Table: effective hole mass and transverse speed of sound of crystals that contain nitrogen

We look at 15 crystals that contain nitrogen. Their effective hole mass and transverse speed of sound were calculated with r2SCAN. The code was the unnamed code. The mean atomic mass does not depend on the method. It follows from the formula.

<table>
<tr><th>crystal</th><th>structure</th><th>hole mass (mₑ)</th><th>transverse speed of sound (km/s)</th><th>mean atomic mass (u)</th></tr>
<tr><td>Lu5Y2GaN8</td><td>P4/mmm</td><td>0.31</td><td>3.8</td><td>77.2</td></tr>
<tr><td>ZrCdN2</td><td>P3m1</td><td>0.45</td><td>2.9</td><td>57.9</td></tr>
<tr><td>AlIn3N4</td><td>P3m1</td><td>0.24</td><td>3.2</td><td>53.4</td></tr>
<tr><td>YScInN3</td><td>P3m1</td><td>0.62</td><td>4.2</td><td>48.5</td></tr>
<tr><td>AlGa3In2N6</td><td>P31m</td><td>0.43</td><td>3.9</td><td>45.8</td></tr>
<tr><td>AlGaInN3</td><td>P6_3mc</td><td>0.53</td><td>4.0</td><td>42.3</td></tr>
<tr><td>AlGa5N6</td><td>R3</td><td>0.50</td><td>4.5</td><td>38.3</td></tr>
<tr><td>YSc2N3</td><td>Cmcm</td><td>0.36</td><td>5.5</td><td>36.8</td></tr>
<tr><td>Ga3AlN4</td><td>Pm</td><td>0.63</td><td>4.7</td><td>36.5</td></tr>
<tr><td>YSc4N5</td><td>Immm</td><td>0.36</td><td>5.8</td><td>33.9</td></tr>
<tr><td>ScAlGa2N4</td><td>P-42m</td><td>1.61</td><td>4.2</td><td>33.4</td></tr>
<tr><td>Mg2SiSnN4</td><td>I-4</td><td>1.10</td><td>4.4</td><td>31.4</td></tr>
<tr><td>ScAl2GaN4</td><td>P4/mmm</td><td>0.36</td><td>6.1</td><td>28.1</td></tr>
<tr><td>Sc2AlN3</td><td>R3</td><td>0.54</td><td>4.3</td><td>26.5</td></tr>
<tr><td>MgSiN2</td><td>I-42d</td><td>1.50</td><td>5.8</td><td>20.1</td></tr>
</table>

As a rule, a higher mean atomic mass comes with a lower transverse speed of sound. The rule is not strict. The tendency does not hold for YSc2N3 and Sc2AlN3. The mean atomic mass is 36.8 u for YSc2N3 and 26.5 u for Sc2AlN3. The transverse speed of sound is 5.5 km/s for YSc2N3 and 4.3 km/s for Sc2AlN3, so higher for YSc2N3. YSc4N5 and ScAlGa2N4 have nearly the same mean atomic mass: 33.9 u and 33.4 u. Their transverse speed of sound differs clearly: 5.8 km/s against 4.2 km/s. Consider the 4 crystals that contain indium. On average their transverse speed of sound is 3.8 km/s. The remaining crystals average 4.7 km/s. The transverse speed of sound ranges from 2.9 km/s for ZrCdN2 to 6.1 km/s for ScAl2GaN4.